# Computed formation energies for crystals of space group P-6

Using PBEsol as implemented in GPAW, we computed the formation energies of 11 crystals of space group P-6. The table below summarizes these values. The mean atomic mass is included for reference and is obtained from the formula alone, not from the calculations.

```
crystal      mean atomic mass (u)  formation energy (eV/atom)
HfTi5O6                      42.8                       −2.68
HfSn5O6                      72.3                       −1.41
Ti3Pt3Si2Ge                  95.3                       −0.95
Hf3Ru3As2P                  113.3                       −0.93
Ca3Au3SbAsP                 104.3                       −0.81
Ca3Ag3AsP2                   64.5                       −0.80
Pd3Pt3Si2Ge                 114.8                       −0.69
Zr6SiSnB                     78.3                       −0.61
Mg5Co9As7                    56.0                       −0.35
Ta2NbV3C6                    56.6                       −0.01
Ag3Pb3AsP2                  120.2                        0.09
```

Among these crystals, Ag3Pb3AsP2 has the highest formation energy at 0.09 eV/atom, while HfTi5O6 has the lowest at −2.68 eV/atom. Within this table, the mean atomic mass and the formation energy show no clear relation to each other. The 3 crystals that contain hafnium have a mean formation energy of −1.67 eV/atom, while the others average −0.52 eV/atom. These results do not indicate whether each crystal can be made in practice, and some of the structures exist only on paper.